**Elastic constant C11 and shear modulus for crystals that contain indium**

This table holds 9 crystals that contain indium. Its columns give the elastic constant C11 and shear modulus. All values came from PET-OMat-S calculations in UPET 0.3.1.

```
crystal    structure  C11 (GPa)  shear modulus (GPa)
AlInB2N4       P-4m2        435               134.61
ZrTaInC        P-6m2        241                81.93
AlGaInP3      P6_3mc        125                39.82
GaIn2As2N       P3m1        102                27.77
ZnInAsSe         R3m         87                24.24
V3In3N8          P-6        123                18.97
La3InB         Pm-3m         64                17.48
In5Bi2Sb3        R3m         56                13.41
InAuTe2          R3m         69                10.72
```

- Of all the crystals, AlInB2N4 reached the highest shear modulus: 134.61 GPa. InAuTe2 had the lowest shear modulus: 10.72 GPa.
- A higher elastic constant C11 generally went with a higher shear modulus. This was a tendency, not a strict rule.
- Compare V3In3N8 with GaIn2As2N. The elastic constant C11 of V3In3N8 was 123 GPa, that of GaIn2As2N was 102 GPa. The shear modulus came to 18.97 GPa and 27.77 GPa. So the shear modulus of V3In3N8 was lower, against the tendency.